# Values of band gap and bulk modulus across crystals with the cubic perovskite structure

For this entry we calculated the band gap and bulk modulus of 8 crystals with the cubic perovskite structure, using r2SCAN as implemented in the unnamed code. Keep in mind that the mean atomic mass is fixed by the formula and is not an output of the calculations.

```
crystal  mean atomic mass (u)  band gap (eV)  bulk modulus (GPa)
CsCdF3                     60           4.15                  65
CsSrF3                     56           7.17                  45
BaLiF3                     40           7.40                  80
SrZrO3                     45           3.90                 167
TlMnCl3                    73           2.22                  40
KMgF3                      24           8.25                  78
PbTiO3                     61           1.93                 193
CsCaF3                     46           8.05                  55
```

The mean atomic mass and the band gap mostly move in opposite directions here, with a few crystals out of step. An exception to watch for is CsSrF3. Its mean atomic mass of 56 u is above the 45 u of SrZrO3, and still its band gap (7.17 eV) is larger than that of SrZrO3 (3.90 eV). No crystal in the table has a band gap above that of KMgF3 (8.25 eV) or below that of PbTiO3 (1.93 eV).